For 11 crystals that contain calcium, we calculated the density and mean nearest-neighbour distance with PET-OMat-S, using UPET, and gathered the results in the table. The mean atomic mass is simply worked out from the formula, not calculated like the other properties.

\begin{tabular}{lrrr}
\hline
crystal & density (g/cm³) & mean nearest-neighbour distance (Å) & mean atomic mass (u) \\
\hline
CaC2 (C2/c) & 2.19 & 1.69 & 21.37 \\
CaLiAlP2 (Pmmm) & 1.89 & 2.56 & 27.19 \\
Ca2LiLaTi4O12 (I4/mmm) & 4.29 & 2.10 & 30.47 \\
Sr3CaO4 (Pm-3m) & 4.52 & 2.56 & 45.87 \\
CaGe2 (I4/mmm) & 4.54 & 2.88 & 61.78 \\
SrCa (P4/mmm) & 2.20 & 4.08 & 63.85 \\
Rb2CaSnBr6 (P4/mmm) & 3.41 & 3.13 & 80.91 \\
CaHoPd2 (Heusler) & 8.05 & 3.04 & 104.46 \\
Ca2Sn3Pb3 (P-4m2) & 7.62 & 3.43 & 132.24 \\
Ca2HfMnBi4 (P-4m2) & 8.43 & 3.10 & 143.69 \\
CaAu5 (F-43m) & 14.06 & 2.93 & 170.82 \\
\hline
\end{tabular}

SrCa has the largest mean nearest-neighbour distance in the table, at 4.08 Å, and CaC2 the smallest, at 1.69 Å. A higher mean atomic mass mostly comes with a larger mean nearest-neighbour distance. The trend does not hold for CaAu5 and SrCa. With 170.82 u against 63.85 u, CaAu5 is the one whose mean atomic mass is higher, but its mean nearest-neighbour distance is smaller (2.93 Å against 4.08 Å).

Whether all of these crystals can be made remains an open question that calculations of this kind do not answer, and some exist only on paper.